# Crystals of space group C2/c that contain zinc: band gap and formation energy

The table below lists the band gap and formation energy of 12 crystals of space group C2/c that contain zinc, as calculated with PBEsol in VASP 6.6.1. Unlike the other columns, the mean atomic mass is not calculated but obtained from the formula of each crystal.

| crystal | band gap (eV) | formation energy (eV/atom) | mean atomic mass (u) |
|---|---|---|---|
| Mg3ZnO4 | 3.209 | -2.47 | 25.29 |
| ZnSe2O5 | 3.002 | -1.01 | 37.91 |
| ZnSi2SnO6 | 3.163 | -2.24 | 33.63 |
| CaZnSi2O6 | 4.094 | -2.72 | 25.76 |
| Zn2Te3O8 | 3.218 | -1.26 | 49.35 |
| ZnCdSi2O6 | 2.625 | -2.24 | 33.00 |
| Ba2ZnO3 | 2.892 | -2.33 | 64.67 |
| LiZn2O3 | 0.000 | -1.39 | 30.95 |
| ZnGeO3 | 1.770 | -1.64 | 37.20 |
| MgZn2 | 0.000 | -0.03 | 51.69 |
| ZnBe2 | 0.000 | 0.13 | 27.80 |
| SrZnSi2O6 | 4.042 | -2.71 | 30.52 |

With band gaps of 3.209 eV and 3.218 eV, Mg3ZnO4 and Zn2Te3O8 are almost alike in this respect, yet the formation energy is -2.47 eV/atom for the one and -1.26 eV/atom for the other. The band gap and the formation energy tend to move in opposite directions: where the band gap is larger, the formation energy is mostly lower. One exception is Zn2Te3O8. Its band gap of 3.218 eV exceeds the 2.892 eV of Ba2ZnO3, while its formation energy, at -1.26 eV/atom, is higher than that of Ba2ZnO3, at -2.33 eV/atom. The tendency also fails for ZnSe2O5 compared with ZnGeO3. The band gap of ZnSe2O5 is larger, 3.002 eV as opposed to 1.770 eV, yet ZnSe2O5 has the higher formation energy, -1.01 eV/atom as against -1.64 eV/atom. Grouping the table, we obtain a mean band gap of 3.481 eV for the 4 crystals that contain silicon and of 1.761 eV for all others.